Data on crystals that contain selenium: longitudinal speed of sound, Poisson's ratio and shear modulus

This table collects calculated longitudinal speed of sound, Poisson's ratio and shear modulus for 9 crystals that contain selenium, obtained with MACE-MPA-0 as implemented in MACE.

```
crystal,structure,longitudinal speed of sound (km/s),Poisson's ratio,shear modulus (GPa)
Hg7Se5S2,R3m,2.823,0.354,13
Ge4Te3Se,P4/mmm,3.945,0.247,31
Pd2SeO,Fmmm,4.066,0.413,19
Zn2CdSe2S,P1,4.085,0.320,22
NiSnSe,P2_13,4.311,0.314,38
Zn6TeSe2S3,P3m1,4.388,0.307,25
Co3Ge2Se2,R-3m,4.757,0.294,50
Mg3Se2S,Cmc2_1,5.037,0.341,17
Zn8SeS6O,F-43m,5.041,0.308,30
```

- Of all entries, Co3Ge2Se2 has the highest shear modulus (50 GPa) and Hg7Se5S2 the lowest (13 GPa).
- There is a tendency for the Poisson's ratio to be lower where the shear modulus is higher.
- One case against the tendency: NiSnSe, with a higher shear modulus than Zn6TeSe2S3 (38 GPa against 25 GPa), has a Poisson's ratio of 0.314, which is higher than the 0.307 of Zn6TeSe2S3.
- The 5 crystals that contain sulfur have a mean shear modulus of 21 GPa, while the others average 34 GPa.